### Band gap and effective electron mass in crystals of three elements

Listed here are 10 crystals of three elements with their band gap and effective electron mass, as calculated with r2SCAN+rVV10 in VASP. Before these calculations I relaxed the crystal structures with a different method, r2SCAN. I did not calculate the mean atomic mass: it follows from the formula alone.

| crystal | band gap (eV) | mean atomic mass (u) | electron mass (mₑ) |
|---|---|---|---|
| NaBiTe2 (I4_1/amd) | 0.6 | 121.79 | 0.07 |
| Nb2Pd3Se8 (Pbam) | 0.7 | 87.45 | 0.60 |
| Ge2SeS (P4/nmm) | 0.7 | 64.07 | 0.14 |
| HfSi2N4 (Imma) | 1.1 | 41.53 | 0.38 |
| WSnO4 (Pnna) | 1.2 | 61.09 | 2.87 |
| HfSnS4 (I-4) | 1.9 | 70.91 | 0.61 |
| MgMnO2 (C2/m) | 2.2 | 27.81 | 0.38 |
| Yb4Se3S (Pm-3m) | 2.3 | 120.15 | 0.33 |
| Al2CO (I-42d) | 2.3 | 20.49 | 0.37 |
| Si2SnN4 (Imma) | 2.3 | 32.99 | 0.37 |

The effective electron mass ranges from 0.07 mₑ for NaBiTe2 to 2.87 mₑ for WSnO4. In this table the effective electron mass and the mean atomic mass show no clear relation.